### Results for crystals that contain hafnium: density of states near the Fermi level, Young's modulus, elastic constant C44 and elastic constant C12

Below are density of states near the Fermi level, Young's modulus, elastic constant C44 and elastic constant C12 of 6 crystals that contain hafnium. All values come from PBEsol calculations run in GPAW 26.7.0.

```
crystal	DOS within 0.2 eV of the Fermi level (states/eV per atom)	Young's modulus (GPa)	C44 (GPa)	C12 (GPa)
HfRu2Sn (Heusler)	0.1	298.2	119	144
HfWC (P3m1)	0.4	301.6	106	163
ZrHfZn (I4mm)	0.9	124.8	87	77
HfRuN2 (P4/mmm)	0.7	236.7	34	331
Hf2TaNbC4 (P4/mmm)	0.3	521.9	186	198
HfTiCN (P4/mmm)	0.3	485.9	171	191
```

The density of states near the Fermi level tends to fall as the elastic constant C44 rises, with some exceptions. The comparison between Hf2TaNbC4 and HfRu2Sn breaks the pattern. The elastic constant C44 is 186 GPa for Hf2TaNbC4 and 119 GPa for HfRu2Sn, but the density of states near the Fermi level of Hf2TaNbC4, 0.3 states/eV per atom, is higher than the 0.1 states/eV per atom found for HfRu2Sn. The density of states near the Fermi level is highest for ZrHfZn and lowest for HfRu2Sn, at 0.9 states/eV per atom and 0.1 states/eV per atom.